The following table holds the lattice parameter c and density of 16 crystals of space group I4/m that contain nitrogen. The values come from calculations in VASP with PBEsol.

| crystal | c (Å) | density (g/cm³) |
|---|---|---|
| Ta4N5 | 4.2623 | 13.272 |
| Nb4CN4 | 4.2184 | 7.177 |
| Sc4AlN5 | 4.4289 | 4.301 |
| Sc4GaN5 | 4.4481 | 4.867 |
| Nb4VN5 | 4.3164 | 8.053 |
| Ta4VN5 | 4.3174 | 13.762 |
| Nb4N5 | 4.2620 | 7.397 |
| VW4N5 | 4.2218 | 14.341 |
| V4CrN5 | 4.0716 | 6.400 |
| HfV4N5 | 4.1303 | 8.165 |
| YSc4N5 | 4.5700 | 4.752 |
| Zr4HfN5 | 4.5374 | 8.698 |
| HfTi4N5 | 4.2800 | 7.471 |
| YIn4N5 | 4.7614 | 7.934 |
| ZrTi4N5 | 4.3038 | 5.935 |
| V4N5 | 3.9623 | 5.707 |

The table shows no clear relation between the density and the lattice parameter c. The density is highest for VW4N5, at 14.341 g/cm³, and lowest for Sc4AlN5, at 4.301 g/cm³.